Crystals that contain caesium: calculated band gap and formation energy

For 7 crystals that contain caesium we collect here the band gap and formation energy, obtained from calculations with PBE in VASP. The mean atomic mass column needs no calculation, since it is fixed by the formula of each crystal.

| crystal | structure | band gap (eV) | mean atomic mass (u) | formation energy (eV/atom) |
|---|---|---|---|---|
| Cs2TiWI6 | P-3m1 | 0.00 | 126 | -0.7608 |
| Cs2InAuBr6 | Pmn2_1 | 0.57 | 106 | -1.1262 |
| Cs5NaSe3 | P-62m | 1.17 | 103 | -0.9599 |
| Cs5LiS6 | Amm2 | 1.46 | 72 | -0.8700 |
| Cs2TlMoF6 | Fm-3m | 1.84 | 68 | -2.4352 |
| CsLaZr2O6 | Amm2 | 3.10 | 55 | -3.1548 |
| Cs2GePbI6 | P4/m | 1.03 | 131 | -1.0389 |

Of the crystals in the table, CsLaZr2O6 has the largest band gap, at 3.10 eV, and Cs2TiWI6 the smallest, at 0.00 eV. On the whole, the mean atomic mass is lower in crystals whose band gap is larger, although not in every case. Compare Cs2GePbI6 with Cs2TiWI6. Although Cs2GePbI6 has the larger band gap (1.03 eV versus 0.00 eV), its mean atomic mass of 131 u is higher than that of Cs2TiWI6, which is 126 u.

As a rule, the band gaps from PBE fall below those found in measurements.